Using PET-OMAD-S+D3(BJ) in UPET, we calculated the density and volume per atom of 12 crystals of space group I-4, and the results are listed below. Unlike the other columns, the mean atomic mass comes straight from the formula rather than from the calculations.

<table>
<tr><th>crystal</th><th>mean atomic mass (u)</th><th>density (g/cm³)</th><th>volume per atom (Å³)</th></tr>
<tr><td>BPO4</td><td>17.6</td><td>2.813</td><td>10.41</td></tr>
<tr><td>ZrTi2SnO8</td><td>36.1</td><td>5.766</td><td>10.41</td></tr>
<tr><td>BaCaHfTiO6</td><td>50.0</td><td>6.683</td><td>12.42</td></tr>
<tr><td>Ga4As2PN</td><td>59.2</td><td>5.442</td><td>18.07</td></tr>
<tr><td>Cu2ZnSnS4</td><td>54.9</td><td>4.853</td><td>18.80</td></tr>
<tr><td>ZnGa2S4</td><td>47.6</td><td>4.039</td><td>19.56</td></tr>
<tr><td>GaAg2BSe4</td><td>76.5</td><td>6.138</td><td>20.70</td></tr>
<tr><td>Cu2ZnSnSe4</td><td>78.4</td><td>5.954</td><td>21.86</td></tr>
<tr><td>ZnGa2Se4</td><td>74.4</td><td>5.501</td><td>22.45</td></tr>
<tr><td>ZnIn2Se4</td><td>87.3</td><td>5.766</td><td>25.13</td></tr>
<tr><td>ZnGa2Te4</td><td>102.2</td><td>6.057</td><td>28.01</td></tr>
<tr><td>Cd4HgTe5</td><td>128.8</td><td>6.474</td><td>33.04</td></tr>
</table>

A higher mean atomic mass mostly comes with a larger volume per atom in this table, though not in every case. Exceptions exist. Take Ga4As2PN: its mean atomic mass, 59.2 u, is higher than that of ZnGa2S4, 47.6 u. Yet its volume per atom, 18.07 Å³, is smaller than that of ZnGa2S4, 19.56 Å³.

Whether every one of these crystals can be synthesised is not something these calculations answer, and a few are purely hypothetical.